We calculated the density and mean nearest-neighbour distance of 12 crystals of space group R3m with PBE+D4, using CP2K 2026.2, and collected the results in the table below. Unlike the other columns, the mean atomic mass is simply worked out from the formula.

```
crystal      density (g/cm³)  mean atomic mass (u)  mean nearest-neighbour distance (Å)
ZnS                      4.1                  48.7                                 2.33
Ga4TeSeS2                4.8                  68.7                                 2.44
As2Te2O                  6.6                  84.2                                 2.61
GaInSe2                  5.3                  85.6                                 2.58
As2Te2S                  6.0                  87.4                                 2.73
Al3Ga4InSb8              5.1                  90.5                                 2.67
As2Te2Se                 6.4                  96.8                                 2.78
InSe                     5.5                  96.9                                 2.67
GaIn6Sb2As5              5.5                  98.3                                 2.64
GaInTe2                  5.6                 109.9                                 2.70
HgZnTe2                  6.8                 130.3                                 2.70
BiTe3                    7.6                 147.9                                 3.18
```

Looking at the mean nearest-neighbour distance, BiTe3 comes out on top with 3.18 Å, and ZnS comes last with 2.33 Å. The mean nearest-neighbour distance and the density mostly move together here. A crystal with a larger mean nearest-neighbour distance usually also has a higher density. The trend does not hold for GaInTe2 and As2Te2O. The mean nearest-neighbour distance is 2.70 Å for GaInTe2 and 2.61 Å for As2Te2O, while the density is 5.6 g/cm³ for GaInTe2, which is lower than the 6.6 g/cm³ of As2Te2O. The same happens with As2Te2Se and HgZnTe2. The mean nearest-neighbour distance of As2Te2Se, at 2.78 Å, is larger than the 2.70 Å of HgZnTe2, but the density of As2Te2Se is lower, at 6.4 g/cm³ against 6.8 g/cm³. Going down the group in the series As2Te2O 2.61 Å, As2Te2S 2.73 Å, As2Te2Se 2.78 Å, the mean nearest-neighbour distance increases at every step.